### Band gaps of crystals of space group I4mm that contain oxygen: calculated values

Below are 7 crystals of space group I4mm that contain oxygen. Their band gaps were computed at the HSE06@PBE level with GPAW 26.7.0. The crystal structures were relaxed beforehand with PBEsol. Note on the mass column: it comes from the formula alone, not from the calculations.

```
crystal   mean atomic mass (u)  band gap (eV)
SrLaInO4                    58            4.5
W3MoO12                     52            2.0
SrLaGaO4                    51            5.2
HfMoO5                      51            2.7
WGeO5                       48            3.7
Ca4SbPO                     47            2.0
SrLaAlO4                    45            5.0
```

Look at SrLaAlO4 5.0 eV, SrLaGaO4 5.2 eV, SrLaInO4 4.5 eV. The crystals differ only in one element, which descends its group. The band gap neither rises nor falls all the way. Now we compare the mean atomic mass with the band gap. In this table, no clear relation between them can be seen. Some crystals here contain lanthanum, namely 3 of them. Their band gap averages 4.9 eV. The rest average 2.6 eV.